The following table gives the minimum optical phonon frequency, formation energy, volume per atom and shear modulus for 9 crystals that contain zinc. Every entry is the result of a SevenNet-0 calculation performed with SevenNet 0.13.0.

| crystal | structure | min. optical phonon at Γ (cm⁻¹) | formation energy (eV/atom) | volume per atom (Å³) | shear modulus (GPa) |
|---|---|---|---|---|---|
| MgHf2ZnO6 | R3 | 106 | -2.926 | 11.8 | 55 |
| Zn4AlInO7 | P6_3/mmc | 26 | -1.796 | 12.0 | 47 |
| Zn2CuO3 | P6_3mc | 40 | -1.109 | 12.2 | 28 |
| HfZn2PbO6 | R3 | 59 | -1.846 | 12.3 | 53 |
| Mg3Zn2CdO6 | Cm | 72 | -1.979 | 13.0 | 37 |
| MgZn2SeS2 | P3m1 | 33 | -0.947 | 22.3 | 24 |
| Zn2Cd2TeSe3 | P3m1 | 28 | -0.606 | 28.2 | 14 |
| ZnSiSb2 | P3m1 | 45 | 0.060 | 28.5 | 9 |
| Zn2Hg2Te3Se | Pmm2 | 25 | -0.353 | 31.5 | 12 |

I find that shear modulus and formation energy tend to move in opposite directions: where the shear modulus is higher, the formation energy is usually lower. I note an exception in Zn4AlInO7 and Mg3Zn2CdO6. Although Zn4AlInO7 has a higher shear modulus (47 GPa) than Mg3Zn2CdO6 (37 GPa), its formation energy of -1.796 eV/atom is higher than the -1.979 eV/atom found for Mg3Zn2CdO6.